### The densities of states near the Fermi level of crystals of space group P4mm, as calculated

For 12 crystals of space group P4mm, I calculated the densities of states near the Fermi level with TPSS in VASP 6.6.1, and the results are in the table below. All structures had been relaxed beforehand with PBEsol. The mean atomic mass in the table is not a calculated result. It follows directly from the formula.

| crystal | DOS within 0.2 eV of the Fermi level (states/eV per atom) | mean atomic mass (u) |
|---|---|---|
| ReMoO6 | 0.16 | 47.27 |
| LiLaZn4Ge4 | 0.19 | 69.79 |
| CoAsO3 | 0.25 | 36.37 |
| CoSbO3 | 0.26 | 45.74 |
| ZrNbPb2O6 | 0.27 | 69.45 |
| CrReO6 | 0.28 | 41.77 |
| MgIn2Si2 | 0.32 | 62.02 |
| ScCoO3 | 0.37 | 30.38 |
| Co2Pd2PtSi5 | 0.48 | 66.62 |
| Co2AgPd2Si5 | 0.50 | 57.90 |
| Li2Fe2AsP | 0.56 | 38.58 |
| Co2Pd2IrSi5 | 0.56 | 66.34 |

The 3 crystals that contain palladium have a mean density of states near the Fermi level of 0.51 states/eV per atom, and the others one of 0.30 states/eV per atom. No clear link shows up between the density of states near the Fermi level and the mean atomic mass in this set.